Maximum atomic spin moment, degree of spin polarisation near the Fermi level and density of states near the Fermi level of crystals of three elements

We calculated the maximum atomic spin moment, degree of spin polarisation near the Fermi level and density of states near the Fermi level of 11 crystals of three elements with PBEsol. The runs were done in PySCF. The table shows the results. The structures come from an earlier relaxation with PBE. The column for mean atomic mass follows directly from each formula.

| crystal | structure | max. spin moment of an atom (μB) | degree of spin polarisation (%) | mean atomic mass (u) | DOS within 0.2 eV of the Fermi level (states/eV per atom) |
|---|---|---|---|---|---|
| SmSbTe | P4/nmm | 5.72 | 62.59 | 133.24 | 1.5 |
| PrSbTe | P4/nmm | 2.39 | 92.42 | 130.09 | 3.7 |
| NdGaGe | P-6m2 | 3.76 | 92.68 | 95.53 | 5.4 |
| Al2CoPt | Heusler | 1.04 | 19.05 | 76.99 | 0.3 |
| Li2FeTe2 | P-4m2 | 3.54 | 98.03 | 64.98 | 0.8 |
| Li2CrTe2 | P-4m2 | 4.21 | 100.00 | 64.22 | 0.4 |
| Li2VTe2 | P-4m2 | 3.28 | 100.00 | 64.00 | 0.5 |
| Mn3GaP | Pm-3m | 3.67 | 17.84 | 53.10 | 0.7 |
| NdFeO3 | cubic perovskite | 3.44 | 52.93 | 49.62 | 3.3 |
| NbCrO4 | Cmmm | 2.91 | 92.98 | 34.82 | 0.2 |
| SmB5P | P4mm | 5.97 | 69.12 | 33.63 | 0.8 |

Compare NdGaGe (degree of spin polarisation near the Fermi level 92.68 %) with NbCrO4 (degree of spin polarisation near the Fermi level 92.98 %). The degree of spin polarisation near the Fermi level is nearly the same. The density of states near the Fermi level is not: 5.4 states/eV per atom against 0.2 states/eV per atom. There is no clear link between the degree of spin polarisation near the Fermi level and the density of states near the Fermi level here.